### Computed band gaps for crystals of space group Pm

In a series of CP2K calculations with rev-vdW-DF2, the band gaps were determined for 7 crystals of space group Pm, and the table summarizes the outcome. The crystal structures were taken from an earlier relaxation with r2SCAN. The mean atomic mass listed for each crystal follows from its formula alone and does not come from the calculations.

```
crystal       band gap (eV)  mean atomic mass (u)
CoPt3Si3Ge              0.0                   100
Ga2In2SbAsP2            0.0                    78
TaSiC2                  0.0                    58
Al3GaAs2P2              1.5                    45
ZnAl2SnN4               1.0                    37
ZnAl2GeN4               1.6                    31
ZnAl2SiN4               2.6                    25
```

When one element is exchanged for the next one down its group, as in ZnAl2SiN4 2.6 eV, ZnAl2GeN4 1.6 eV, ZnAl2SnN4 1.0 eV, the band gap decreases at each step. A general tendency emerges from the data, in that a lower mean atomic mass is usually found in crystals with a larger band gap. One pair that departs from this trend is Al3GaAs2P2 and ZnAl2SnN4. Although the band gap of Al3GaAs2P2 is larger (1.5 eV compared with 1.0 eV), its mean atomic mass of 45 u is higher than the 37 u found for ZnAl2SnN4.